### Calculated mean nearest-neighbour distance and density of crystals of three elements

This memo covers 13 crystals of three elements. Their mean nearest-neighbour distance and density were calculated with SIESTA using PBE+U, and the results are tabulated below. The mean atomic mass column comes from the formula alone and involves no calculation.

```
crystal         mean nearest-neighbour distance (Å)  mean atomic mass (u)  density (g/cm³)
LaCuO2 (R-3m)                                  2.00                    59             5.22
BiVO4 (I4_1/a)                                 1.87                    54             6.69
InCuO2 (R-3m)                                  1.96                    53             6.00
TaVO5 (Cmcm)                                   1.83                    45             4.54
WSO6 (P4mm)                                    1.63                    39             5.03
ZrGeO4 (I-4m2)                                 1.97                    38             4.82
CdCO3 (R-3c)                                   1.51                    34             4.80
ZrTiO4 (P2/c)                                  1.99                    34             4.22
ZrTiO4 (P2_1)                                  2.02                    34             5.07
CaTiO3 (Amm2)                                  2.02                    27             3.77
CaTiO3 (Imma)                                  2.05                    27             3.86
ZrSi3O8 (P3m1)                                 1.66                    25             2.05
ZnCO3 (R-3c)                                   1.47                    25             4.27
```

There is a general tendency for the mean atomic mass to be higher where the density is higher. Compare ZrTiO4 (P2_1) with TaVO5: density 5.07 g/cm³ against 4.54 g/cm³, mean atomic mass 34 u against 45 u. Here the higher density comes with a lower mean atomic mass, contrary to the tendency. TaVO5 has heavier atoms than ZrTiO4 (P2_1) yet the lower density. This is due to its larger volume per atom, 16.3 Å³ as opposed to 11.1 Å³. At the top of the range for density is BiVO4, with 6.69 g/cm³. At the bottom is ZrSi3O8, with 2.05 g/cm³.